The rows hold 11 crystals that contain antimony. Their formation energy and volume per atom are calculated values, obtained with PET-OMat-S in UPET 0.3.1. The mean atomic mass is not a calculated result. It follows from the formula.

\begin{tabular}{lrrrr}
\hline
crystal & structure & formation energy (eV/atom) & mean atomic mass (u) & volume per atom (Å³) \\
\hline
BSbP2 & P-4m2 & 0.1673 & 49 & 18.27 \\
MgTiSb2S6 & R3 & -0.7487 & 51 & 22.75 \\
GaIn2SbP2 & I4mm & 0.1335 & 81 & 22.85 \\
NaFe4Sb12 & Im-3 & -0.0798 & 100 & 22.96 \\
AlSb & P4/mmm & 0.2740 & 74 & 25.91 \\
Na2BiSbTeS3 & Cm & -0.6215 & 75 & 26.20 \\
Zn3Sb2 & Pn-3m & 0.1098 & 88 & 26.34 \\
Ga5Sb3As2 & R3m & -0.1902 & 86 & 27.53 \\
SmSbTe & P4/nmm & -1.1544 & 133 & 29.42 \\
Sn2Sb2Te4Se & Cm & -0.1987 & 119 & 33.93 \\
La2BeSb2Te & P-6m2 & -0.6182 & 110 & 38.98 \\
\hline
\end{tabular}

At the top for volume per atom stands La2BeSb2Te, with 38.98 Å³. At the bottom stands BSbP2, with 18.27 Å³. Sort the rows by mean atomic mass, and the volume per atom mostly rises along with it.

One exception is GaIn2SbP2. Its mean atomic mass is higher than that of AlSb, 81 u against 74 u. Yet its volume per atom is smaller, 22.85 Å³ against 25.91 Å³. Of the crystals, 4 contain tellurium. Their mean volume per atom is 32.13 Å³, against 23.80 Å³ for the others.